Calculated formation energy and volume per atom of crystals of space group C222_1

The table below lists the formation energy and volume per atom of 11 crystals of space group C222_1, all calculated with PET-OMat-S in UPET.

\begin{tabular}{lrr}
\hline
crystal & formation energy (eV/atom) & volume per atom (Å³) \\
\hline
Hg3Te2Se & -0.1683 & 34.8 \\
AlIn2Sb3 & -0.1179 & 34.2 \\
AlGa2In2Sb5 & -0.1169 & 32.6 \\
K4ZnP2 & -0.3893 & 32.3 \\
LaGaSb2 & -0.6948 & 28.2 \\
AlIn2B2Sb5 & 0.2528 & 27.2 \\
CsLaSi4 & -0.0927 & 24.7 \\
ScGaSb2 & -0.4318 & 23.9 \\
GePb3C2 & 1.1437 & 23.4 \\
Ga2InN3 & -0.2990 & 13.1 \\
Ti3MoN2 & -1.1075 & 12.5 \\
\hline
\end{tabular}

Of all the crystals in the table, Hg3Te2Se has the largest volume per atom, 34.8 Å³, and Ti3MoN2 the smallest, 12.5 Å³. If one sorts the table by formation energy, the volume per atom shows no clear pattern along the list.